## Survey of band gap and effective electron mass across crystals of three elements

The band gap and effective electron mass tabulated here were calculated for 9 crystals of three elements. The calculations used TPSS and were run in VASP 6.6.1. The crystal structures were relaxed beforehand with PBE, a different method from the one used for the values here. Mean atomic masses are included for reference. They are fixed by the composition and do not come from the calculations.

\begin{tabular}{lrrrr}
\hline
crystal & structure & band gap (eV) & electron mass (mₑ) & mean atomic mass (u) \\
\hline
In2TeSe & Pmn2\_1 & 0.73 & 0.2 & 109.1 \\
Sc2InN3 & P-3m1 & 1.08 & 0.5 & 41.1 \\
CdPbSe2 & P3m1 & 1.16 & 0.4 & 119.4 \\
TaSbO5 & Amm2 & 1.17 & 0.5 & 54.7 \\
HfSi4C5 & R3m & 1.22 & 0.7 & 35.1 \\
Si2P2O & Cmc2\_1 & 1.63 & 0.5 & 26.8 \\
Li3PSe4 & I-42m & 2.04 & 1.1 & 46.0 \\
Mg5Zn2O7 & C2/m & 2.81 & 0.3 & 26.0 \\
MgZr2O5 & Cmcm & 4.47 & 1.5 & 35.8 \\
\hline
\end{tabular}

The band gap and the mean atomic mass broadly move in opposite directions: entries whose band gap is larger mostly have a mean atomic mass that is lower. An exception is TaSbO5 compared with Sc2InN3: although the band gap of TaSbO5 is larger (1.17 eV against 1.08 eV), its mean atomic mass is higher (54.7 u against 41.1 u). The comparison of Li3PSe4 with HfSi4C5 gives a further counter-example. The band gap of Li3PSe4 is larger (2.04 eV versus 1.22 eV), yet its mean atomic mass is higher, at 46.0 u as opposed to 35.1 u. The largest band gap in the table belongs to MgZr2O5 (4.47 eV). The smallest band gap belongs to In2TeSe (0.73 eV). Splitting the table, the 4 entries that contain oxygen average 2.52 eV in band gap, compared with 1.25 eV for the others.